PBEsol calculations with Quantum ESPRESSO were performed for 8 zinc-doped crystals, and the resulting substitution energy and maximum gap near the Fermi level are given in the table.

| crystal | crystal structure | defect | substitution energy (eV) | max. gap near the Fermi level (eV) |
|---|---|---|---|---|
| GaAlP2 | P3m1 | Zn-doped, cell of 36 atoms | 1.4 | 1.3 |
| Ga3AlAs4 | Pmm2 | Zn-doped, cell of 32 atoms | 0.7 | 0.7 |
| ScGa2InO6 | R3 | Zn-doped, cell of 40 atoms | 2.3 | 3.0 |
| Al2Ga3InN6 | P-4m2 | Zn-doped, cell of 48 atoms | 0.8 | 1.5 |
| Ga6As5P | P3m1 | Zn-doped, cell of 36 atoms | 0.6 | 0.6 |
| GaN | wurtzite | Zn-doped, cell of 36 atoms | 2.5 | 1.8 |
| GaAgSeS | P-4 | Zn-doped, cell of 32 atoms | 0.8 | 0.6 |
| AlGa2As2P | I-4m2 | Zn-doped, cell of 30 atoms | 1.1 | 1.2 |

Averaged over the 3 crystals that contain arsenic, the maximum gap near the Fermi level amounts to 0.8 eV. The average over the rest of the table is 1.6 eV. In most cases, the maximum gap near the Fermi level is larger where the substitution energy is higher. This tendency is not followed by Zn-doped GaAgSeS and Zn-doped Ga3AlAs4. Although the substitution energy of Zn-doped GaAgSeS is higher (0.8 eV against 0.7 eV), its maximum gap near the Fermi level of 0.6 eV is smaller than the 0.7 eV of Zn-doped Ga3AlAs4.

The defects are treated as neutral, and their energies refer to atoms exchanged with the pure elements.